This table contains calculated band gaps for 10 crystals that contain oxygen. Method: r2SCANh. Code: the unnamed code. The geometries were taken from a prior relaxation with r2SCAN. The mean atomic mass is fixed by the formula and does not depend on the calculations.

\begin{tabular}{lrr}
\hline
crystal & band gap (eV) & mean atomic mass (u) \\
\hline
BaCaWPbO6 (I-4) & 3.834 & 66 \\
Y2HfGeO7 (Cm) & 3.684 & 49 \\
MgHfO3 (R3c) & 6.782 & 50 \\
TiO2 (rutile) & 3.074 & 27 \\
AlAgO2 (R-3m) & 2.635 & 42 \\
Ba2CaWO6 (I4/m) & 4.145 & 59 \\
Pb3O4 (Pbam) & 1.917 & 98 \\
LiNbO2 (P6\_3/mmc) & 2.388 & 33 \\
MgTiO3 (R3c) & 4.791 & 24 \\
BaTiO3 (cubic perovskite) & 2.965 & 47 \\
\hline
\end{tabular}

No clear relation between mean atomic mass and band gap appears in this table. Extremes of band gap: maximum 6.782 eV (MgHfO3), minimum 1.917 eV (Pb3O4).

These results do not establish that every crystal listed can be made. Some of the crystals exist only on paper.